**Ionisation energy and band gap of films with (001) faces that contain oxygen**

For 7 films with (001) faces that contain oxygen, ionisation energy and band gap were calculated with PBE+D3(BJ), using CP2K. The results are tabulated below. Structures were relaxed beforehand with PBEsol.

| crystal | crystal structure | film | ionisation energy (eV) | band gap (eV) |
|---|---|---|---|---|
| GeSnO4(001) | P-42_1m | 6.1 Å | 7.8 | 1.4 |
| SiGeO4(001) | P2_1 | 21.1 Å | 8.0 | 2.9 |
| LuGaO3(001) | C2/m | 11.9 Å | 6.5 | 1.7 |
| Mg3Zn2O5(001) | Immm | 15.0 Å | 4.3 | 1.4 |
| Ge2SnO6(001) | C2/c | 8.0 Å | 7.1 | 1.0 |
| KSbO2(001) | C2/c | 4.6 Å | 4.5 | 2.3 |
| Al2O3(001) | C2/m | 21.9 Å | 6.8 | 2.9 |

The table gives no clear connection between ionisation energy and band gap.